The table below lists the volume per atom and net spin moment per atom of 21 crystals that contain gadolinium, all calculated with PBE+U in VASP.

| crystal | volume per atom (Å³) | net moment per atom (μB) |
|---|---|---|
| Gd2Ga9Ru5 (I4/mmm) | 16.31 | 0.000 |
| Gd2AlAu7P3 (I-4m2) | 19.47 | 0.000 |
| BaGd2Se4 (Pnma) | 30.12 | 0.000 |
| Gd2OsSi3 (P6_3/mmc) | 19.68 | 0.000 |
| Gd3Ag4Pb4 (C2/m) | 25.51 | 0.000 |
| SrGdBrO2 (Cmcm) | 22.58 | 0.000 |
| GdVO3 (P2_1/c) | 11.96 | 0.000 |
| Gd2Ni21C6 (Fm-3m) | 10.23 | 0.472 |
| Gd2Ru12As7 (P-3) | 15.93 | 0.670 |
| Gd2Ir12Sb7 (P-6) | 19.01 | 0.671 |
| NaGdTi2O6 (Pmn2_1) | 11.49 | 0.700 |
| Ca2GdPt3As3 (I4_1md) | 21.83 | 0.792 |
| Gd3MgNi14 (R3m) | 13.92 | 0.986 |
| GdFeGe2O7 (Cmme) | 11.89 | 1.091 |
| SrGd2Sc2O7 (I4/mmm) | 13.93 | 1.167 |
| Gd2Mo4Si5 (Ibam) | 16.56 | 1.293 |
| Gd3B2O6F3 (C2/c) | 11.92 | 1.500 |
| Gd2Mg2AlSi4 (Cmce) | 19.67 | 1.579 |
| Gd3Y2Zn2 (P6_3/mmc) | 27.81 | 3.366 |
| Gd5Cu2Hg (I4/mcm) | 26.31 | 4.927 |
| Gd4ZnPt (F-43m) | 26.97 | 4.970 |

In this set of crystals, the net spin moment per atom does not tell us much about the volume per atom. The two show no clear connection.